## Crystals that contain tin: elastic constant C11, density, transverse speed of sound and minimum direct gap

We calculate the elastic constant C11, density, transverse speed of sound and minimum direct gap of 9 crystals that contain tin with PBEsol, using GPAW, and collect the results below.

| crystal | C11 (GPa) | density (g/cm³) | transverse speed of sound (km/s) | minimum direct gap (eV) |
|---|---|---|---|---|
| SnSiO4 (I4_1md) | 418.46 | 5.814 | 4.16 | 2.38 |
| Si7Sn (I-42m) | 139.97 | 3.033 | 4.22 | 0.51 |
| Ca2Sn (antifluorite) | 67.01 | 3.167 | 2.61 | 0.67 |
| ZrSnSe4 (I-4) | 18.54 | 4.833 | 1.16 | 1.07 |
| ZrPtSn (half-Heusler) | 227.02 | 10.604 | 2.55 | 1.60 |
| In2SnF6 (Fm-3m) | 26.87 | 4.862 | 1.10 | 3.05 |
| SnSiO4 (I-4m2) | 300.79 | 5.206 | 3.72 | 2.79 |
| TiSnO3 (P4mm) | 197.90 | 5.515 | 2.62 | 2.10 |
| TaCoSn (half-Heusler) | 333.18 | 11.641 | 2.84 | 1.52 |

At 4.22 km/s, the transverse speed of sound of Si7Sn is the highest in the set. In2SnF6 has the lowest, 1.10 km/s. The transverse speed of sound and the elastic constant C11 mostly increase together across the table.

Compare Si7Sn and TaCoSn. The transverse speed of sound of Si7Sn is higher, 4.22 km/s against 2.84 km/s, yet its elastic constant C11 of 139.97 GPa is lower than the 333.18 GPa of TaCoSn. For the 3 crystals that contain silicon, the transverse speed of sound averages 4.03 km/s. The rest average 2.15 km/s.